For 8 crystals of the Cu3Au type, the formation energy, density and lattice parameter a were calculated with SCAN using VASP 6.6.1, and the results are given below. The mean atomic mass requires no calculation beyond the formula itself.

| crystal | formation energy (eV/atom) | mean atomic mass (u) | density (g/cm³) | a (Å) |
|---|---|---|---|---|
| TaIr3 | -0.809 | 189.4 | 22.023 | 3.85 |
| NbIr3 | -0.760 | 167.4 | 19.421 | 3.85 |
| VIr3 | -0.651 | 156.9 | 19.613 | 3.76 |
| AlCu3 | -0.252 | 54.4 | 7.625 | 3.62 |
| FeCo3 | -0.074 | 58.2 | 8.823 | 3.52 |
| Rh3Ru | 0.047 | 102.5 | 12.704 | 3.77 |
| K3Sr | 0.113 | 51.2 | 1.221 | 6.53 |
| NiW3 | 0.216 | 152.6 | 17.857 | 3.84 |

In this table, lattice parameter a and mean atomic mass show no clear relation.